## Mean nearest-neighbour distance and density in crystals of three elements

Calculations with MACE-MPA-0 in MACE give the mean nearest-neighbour distance and density shown here. The set holds 10 crystals of three elements. Unlike the other values, the mean atomic mass is not computed. It is read off the formula.

```
crystal               mean nearest-neighbour distance (Å)  density (g/cm³)  mean atomic mass (u)
Ge3Pb2C (P3m1)                                      2.334              7.2                107.38
GaAl3As4 (Cm)                                       2.479              4.0                 56.29
TiCrN2 (P4/nmm)                                     2.063              5.8                 31.97
In2AuSn2 (Aea2)                                     2.891              8.6                132.81
Cr3CuC (Pm-3m)                                      2.073              6.8                 46.31
AlCoGe (P4_2/mmc)                                   2.435              5.9                 52.85
AlInC (half-Heusler)                                2.493              5.4                 51.27
SrRuO3 (Imma)                                       2.108              6.3                 47.34
Fe3Co2Ni7 (P-4m2)                                   2.499              8.6                 58.02
ScCo6Ge6 (P6/mmm)                                   2.440              8.0                 64.18
```

Mean nearest-neighbour distance spans from 2.063 Å for TiCrN2 to 2.891 Å for In2AuSn2. So In2AuSn2 has the largest mean nearest-neighbour distance and TiCrN2 the smallest mean nearest-neighbour distance. Mean nearest-neighbour distance and mean atomic mass tend to move together. Where the mean nearest-neighbour distance is larger, the mean atomic mass is mostly higher. AlInC goes against this. Its mean nearest-neighbour distance is larger than that of Ge3Pb2C, 2.493 Å against 2.334 Å. Yet its mean atomic mass is lower: 51.27 u against 107.38 u.